Computed values for films that contain gallium: surface energy, density of states near the Fermi level and band gap

Calculated surface energy, density of states near the Fermi level and band gap are given for 13 films that contain gallium. The calculations were done with PBEsol in VASP.

| crystal | crystal structure | film | surface energy (J/m²) | DOS within 0.2 eV of the Fermi level (states/eV per atom) | band gap (eV) |
|---|---|---|---|---|---|
| AlGaNi4Re2(100) | C2/m | 3.5 Å | 2.5 | 1.417 | 0.000 |
| GaMoAs(100) | I4mm | 6.6 Å | 2.1 | 0.765 | 0.000 |
| V2Ga5(100) | P4/mbm | 4.4 Å | 1.8 | 1.163 | 0.000 |
| Ga4Ru3(001) | C2/m | 9.6 Å | 1.6 | 0.892 | 0.000 |
| AlGaNi2(110) | Heusler | 6.1 Å | 1.6 | 0.531 | 0.000 |
| GaNi2As(100) | Pmn2_1 | 3.4 Å | 1.3 | 0.804 | 0.000 |
| LiGa2Ir(110) | Heusler | 10.6 Å | 1.2 | 0.405 | 0.000 |
| Li2GaAu(110) | F-43m | 6.5 Å | 1.0 | 0.382 | 0.000 |
| Ca2GaSb(010) | Amm2 | 6.9 Å | 0.8 | 0.474 | 0.000 |
| Ca2GaAg(010) | Amm2 | 6.1 Å | 0.8 | 0.805 | 0.000 |
| Li2AlGa2As(11-20) | P3m1 | 8.5 Å | 0.7 | 0.157 | 0.000 |
| LiGaAu(110) | half-Heusler | 19.1 Å | 0.7 | 0.388 | 0.000 |
| GaIn3Te4(010) | P-1 | 13.9 Å | 0.4 | 0.262 | 0.000 |

At the top of the range in surface energy stands AlGaNi4Re2(100), with 2.5 J/m². At the bottom stands GaIn3Te4(010), with 0.4 J/m². When the crystals are compared, a higher surface energy is usually matched by a higher density of states near the Fermi level.

One exception is AlGaNi2(110) compared with Ca2GaAg(010): AlGaNi2(110) has the higher surface energy of the two (1.6 J/m² against 0.8 J/m²), yet its density of states near the Fermi level is lower (0.531 states/eV per atom against 0.805 states/eV per atom). GaMoAs(100) and Ga4Ru3(001) form a further exception. Surface energy: 2.1 J/m² for GaMoAs(100), 1.6 J/m² for Ga4Ru3(001). So the higher surface energy belongs to GaMoAs(100). Density of states near the Fermi level: 0.765 states/eV per atom for GaMoAs(100), 0.892 states/eV per atom for Ga4Ru3(001). Against the tendency, the density of states near the Fermi level of GaMoAs(100) is lower. If only the 3 crystals that contain nickel are taken, the mean surface energy is 1.8 J/m². For the others, the mean is 1.1 J/m².